# Crystals of space group C2 that contain nitrogen: volume per atom and effective hole mass

Here we look at 6 crystals of space group C2 that contain nitrogen. Their volume per atom and effective hole mass were calculated with PBEsol, using Quantum ESPRESSO, and are collected in the table.

```
crystal      volume per atom (Å³)  hole mass (mₑ)
Ga3In2N5                   12.851            0.20
Al2In5N7                   13.793            0.21
YScAl2N4                   10.713            0.41
Y2Sc2GaInN6                12.281            0.62
YAl2Ga2InN6                12.630            1.20
Al4N3F3                     9.739            1.85
```

The volume per atom ranges from 9.739 Å³ for Al4N3F3 up to 13.793 Å³ for Al2In5N7. Crystals with a larger volume per atom mostly have a smaller effective hole mass. Check YAl2Ga2InN6 and YScAl2N4 for yourself. YAl2Ga2InN6 has the larger volume per atom (12.630 Å³, against 10.713 Å³ for YScAl2N4), yet its effective hole mass (1.20 mₑ) is larger than that of YScAl2N4 (0.41 mₑ).